### Table of densities of states at the Fermi level for crystals that contain zirconium

This table collects calculated values of densities of states at the Fermi level for 8 crystals that contain zirconium. The calculations used PBEsol as implemented in FLEUR. A separate relaxation with PBE supplied the crystal structures. The mean atomic mass in the table comes from the chemical formula, not from the calculations.

| crystal | DOS at the Fermi level (states/eV per atom) | mean atomic mass (u) |
|---|---|---|
| LuZrAu3Pt (Cm) | 0.364 | 175.4 |
| ZrTaCu2 (Pmma) | 1.085 | 99.8 |
| ScZr3 (Cu3Au type) | 1.625 | 79.7 |
| Zr2Hf3N5 (C2/m) | 0.312 | 78.8 |
| Zr2HfCN2 (I4/mmm) | 0.268 | 66.8 |
| ZrTiCu2 (Pmma) | 1.047 | 66.5 |
| ZrSnH4 (R-3m) | 0.317 | 35.7 |
| ZrVH4 (R-3m) | 0.491 | 24.4 |

The density of states at the Fermi level ranges from 0.268 states/eV per atom for Zr2HfCN2 to 1.625 states/eV per atom for ScZr3. No clear trend links the density of states at the Fermi level to the mean atomic mass here. The mean atomic mass hardly separates ScZr3 (79.7 u) from Zr2Hf3N5 (78.8 u). The density of states at the Fermi level does, with 1.625 states/eV per atom against 0.312 states/eV per atom.